This memo covers 8 films with (10-10) faces. For each one the table gives the minimum direct gap, ionisation energy and electron affinity, calculated with PBE+D3(BJ) in SIESTA. The crystal structures were relaxed beforehand with PBEsol.

| crystal | crystal structure | film | minimum direct gap (eV) | ionisation energy (eV) | electron affinity (eV) |
|---|---|---|---|---|---|
| CdO(10-10) | wurtzite | 9.4 Å | 0.468 | 5.594 | 5.127 |
| GaInO3(10-10) | P6_3/mmc | 8.6 Å | 1.325 | 6.009 | 4.828 |
| AlInCu2O4(10-10) | P-3m1 | 13.3 Å | 0.849 | 4.864 | 4.387 |
| CdSe(10-10) | wurtzite | 7.4 Å | 1.572 | 5.742 | 4.170 |
| In6SbAs2P3(10-10) | P31m | 19.2 Å | 0.671 | 4.656 | 3.985 |
| AlP(10-10) | wurtzite | 13.4 Å | 1.925 | 5.566 | 3.828 |
| GaSb(10-10) | wurtzite | 3.7 Å | 1.684 | 4.793 | 3.478 |
| ZnTe(10-10) | wurtzite | 7.4 Å | 2.090 | 5.120 | 3.030 |

I find the largest electron affinity for CdO(10-10), 5.127 eV, and the smallest electron affinity for ZnTe(10-10), 3.030 eV. Minimum direct gap and electron affinity broadly move in opposite directions. Most crystals with a larger minimum direct gap have a smaller electron affinity.

An example against the trend: GaInO3(10-10) has a larger minimum direct gap than In6SbAs2P3(10-10), 1.325 eV compared with 0.671 eV, and still a larger electron affinity, 4.828 eV compared with 3.985 eV. Mean electron affinity: 4.781 eV for the 3 crystals that contain oxygen, 3.698 eV for the others.